Calculated formation energy, density of states near the Fermi level, volume per atom and density are tabulated for 9 crystals of space group P-6m2 that contain germanium. Calculations were done with PBE in VASP 6.6.1.

<table>
<tr><th>crystal</th><th>formation energy (eV/atom)</th><th>DOS within 0.2 eV of the Fermi level (states/eV per atom)</th><th>volume per atom (Å³)</th><th>density (g/cm³)</th></tr>
<tr><td>Cr3Co3Ge2</td><td>0.0004</td><td>1.18</td><td>11.7</td><td>8.5</td></tr>
<tr><td>Co2NiSiGe</td><td>-0.2643</td><td>0.89</td><td>12.4</td><td>7.4</td></tr>
<tr><td>Rh6GePb</td><td>-0.0334</td><td>0.85</td><td>15.3</td><td>12.2</td></tr>
<tr><td>CdNi2Ag2Ge</td><td>0.0567</td><td>0.54</td><td>15.5</td><td>9.3</td></tr>
<tr><td>Ir4SiGe</td><td>-0.1435</td><td>0.51</td><td>14.3</td><td>16.8</td></tr>
<tr><td>Pt4SiGe</td><td>-0.3209</td><td>0.45</td><td>15.6</td><td>15.6</td></tr>
<tr><td>Au4Si3Ge3</td><td>0.1391</td><td>0.43</td><td>19.6</td><td>9.2</td></tr>
<tr><td>Pt4Si3Ge3</td><td>-0.4172</td><td>0.36</td><td>17.3</td><td>10.4</td></tr>
<tr><td>Ge3C</td><td>0.5797</td><td>0.22</td><td>18.0</td><td>5.3</td></tr>
</table>

The volume per atom ranges from 11.7 Å³ for Cr3Co3Ge2 to 19.6 Å³ for Au4Si3Ge3. Where the density of states near the Fermi level is higher, the volume per atom is usually smaller. Against this trend, the volume per atom of Rh6GePb (15.3 Å³) is larger than that of Ir4SiGe (14.3 Å³), even though the density of states near the Fermi level of Rh6GePb (0.85 states/eV per atom) is higher than that of Ir4SiGe (0.51 states/eV per atom).